## Density of states near the Fermi level, distance to the site's neighbours and change in volume per atom for a set of point defects in crystals that contain ruthenium

For 12 point defects in crystals that contain ruthenium, the density of states near the Fermi level, distance to the site's neighbours and change in volume per atom given below were obtained from r2SCAN calculations carried out in the unnamed plane-wave code.

| crystal | crystal structure | defect | DOS within 0.4 eV of the Fermi level (states/eV per atom) | mean distance to neighbours (Å) | change in volume (%) |
|---|---|---|---|---|---|
| TiRu | CsCl type | 25% Mn | 0.4 | 2.6395 | -1.791 |
| CaRu4Sn6 | I-42m | Al-doped, cell of 33 atoms | 0.7 | 2.6372 | -0.860 |
| BaRu2As2 | I4/mmm | P-doped, cell of 25 atoms | 0.4 | 2.2986 | -0.734 |
| NbRu3 | Cu3Au type | 4.17% Co | 1.1 | 2.7029 | -0.708 |
| PtRu2 | Immm | Ni-doped, cell of 27 atoms | 0.9 | 2.7104 | -0.646 |
| RuWO5 | Amm2 | 5% N, +0.75% biaxial strain in the (100) plane | 0.2 | 1.8223 | -0.146 |
| Ru | hcp | Ir-doped, cell of 36 atoms | 0.8 | 2.6817 | 0.139 |
| LaRu3Si2 | P6/mmm | 8.33% Ga | 0.7 | 2.5551 | 0.238 |
| Pt3Ru5 | Pmm2 | 8.33% Au | 1.1 | 2.7679 | 0.478 |
| RuSi | CsCl type | Ag-doped, cell of 32 atoms | 0.3 | 2.6009 | 1.662 |
| BaRuO3 | R-3m | Sb-doped, cell of 30 atoms | 0.5 | 1.9969 | 2.583 |
| Sr2RuO4 | I4/mmm | Cl-doped, cell of 35 atoms | 0.5 | 2.4338 | 3.161 |

Distance to the site's neighbours and density of states near the Fermi level are positively correlated in this set: crystals whose distance to the site's neighbours is larger mostly have a higher density of states near the Fermi level. Ag-doped RuSi and Sb-doped BaRuO3 run counter to this tendency. With 2.6009 Å, Ag-doped RuSi has a larger distance to the site's neighbours than Sb-doped BaRuO3 with 1.9969 Å, but a lower density of states near the Fermi level: 0.3 states/eV per atom compared with 0.5 states/eV per atom.